This table covers 9 hafnium-doped crystals. It gives their change in volume per atom, distance to the site's neighbours and substitution energy, calculated with MACE-MPA-0. The program was MACE.

```
crystal    crystal structure                      defect  change in volume (%)  mean distance to neighbours (Å)  substitution energy (eV)
AlNi               CsCl type  Hf-doped, cell of 32 atoms                 3.809                             2.69                       2.4
TaWMo2               Heusler  Hf-doped, cell of 32 atoms                 0.955                             2.83                       0.6
Sc5Ge3              P6_3/mcm  Hf-doped, cell of 32 atoms                −0.468                             2.87                       0.3
ScAl2InO6                 R3  Hf-doped, cell of 40 atoms                 0.669                             2.11                       0.2
Sc2GaN3                 C2/m  Hf-doped, cell of 24 atoms                 0.248                             2.20                       0.0
TiNb2N3                 Cmcm  Hf-doped, cell of 24 atoms                 1.721                             2.22                       0.0
ScRu               CsCl type  Hf-doped, cell of 32 atoms                 0.073                             2.77                      −0.9
Cu2ZnSnS4                I-4  Hf-doped, cell of 40 atoms                 1.466                             2.42                      −1.0
Au                       fcc  Hf-doped, cell of 27 atoms                 0.346                             2.92                      −1.8
```

Of all entries, Hf-doped AlNi has the highest substitution energy: 2.4 eV. At the other end is Hf-doped Au, with −1.8 eV. There is no clear link between the change in volume per atom and the substitution energy in these data. Each defect is neutral. Its energy assumes atoms are exchanged with the pure elements.